## Minimum direct gap and effective electron mass of crystals of space group P-3m1

The table lists the minimum direct gap and effective electron mass of 11 crystals of space group P-3m1, as calculated with PBE+D3(BJ) in the unnamed plane-wave code.

```
crystal,minimum direct gap (eV),electron mass (mₑ)
CaPb3I8,2.78,0.427
Y2SeS2,1.91,0.920
PtSnS4,1.30,0.410
Sn2SeS3,1.23,0.422
WMoO4,1.23,0.647
W2TeSe3,0.95,0.492
Sn3Se2S4,0.92,0.351
W2Te3Se,0.65,0.520
In2SeS,0.55,0.102
Al2SeS2,0.47,0.243
GaInSe2,0.42,0.082
```

Among the crystals listed, the effective electron mass is largest for Y2SeS2 at 0.920 mₑ and smallest for GaInSe2 at 0.082 mₑ. The effective electron mass mostly increases along with the minimum direct gap. PtSnS4 does not follow this tendency. Compared with W2Te3Se, it has the larger minimum direct gap (1.30 eV against 0.65 eV), but the smaller effective electron mass (0.410 mₑ against 0.520 mₑ). In addition, CaPb3I8 deviates from the tendency when compared with WMoO4. Its minimum direct gap is larger (2.78 eV compared with 1.23 eV), whereas its effective electron mass is smaller than that of WMoO4 (0.427 mₑ compared with 0.647 mₑ).